### Calculated band gaps for crystals that contain cadmium

The band gaps tabulated here were calculated for 10 crystals that contain cadmium. The calculations used evGW0@r2SCAN and were run in VASP. Each structure had already been relaxed with HSE06, and these calculations were performed on the resulting geometries. Of the quantities tabulated, only the mean atomic mass is obtained from the formula rather than calculated. Some of the crystals considered exist only on paper, and calculations of this type give no indication of whether all of them can be made.

```
crystal              structure  mean atomic mass (u)  band gap (eV)
CdSe               zinc blende                    96          1.645
CdCu2SnSe2S2                Pc                    73          0.346
CdCu2SnSe2S2              Amm2                    73          0.322
CdCu2SnSe2S2              Fmm2                    73          0.440
Be2Cd3Se4S               I-4m2                    70          2.166
CdCu2SiSe2S2              Fmm2                    61          1.395
CsCdF3        cubic perovskite                    60          6.726
RbCdF3        cubic perovskite                    51          6.766
KCdF3         cubic perovskite                    42          6.765
NaCdF3        cubic perovskite                    38          6.283
```

The band gap and the mean atomic mass broadly move in opposite directions: entries whose band gap is larger mostly have a mean atomic mass that is lower. An exception is CdSe compared with CdCu2SnSe2S2 (Pc): although the band gap of CdSe is larger (1.645 eV against 0.346 eV), its mean atomic mass is higher (96 u against 73 u).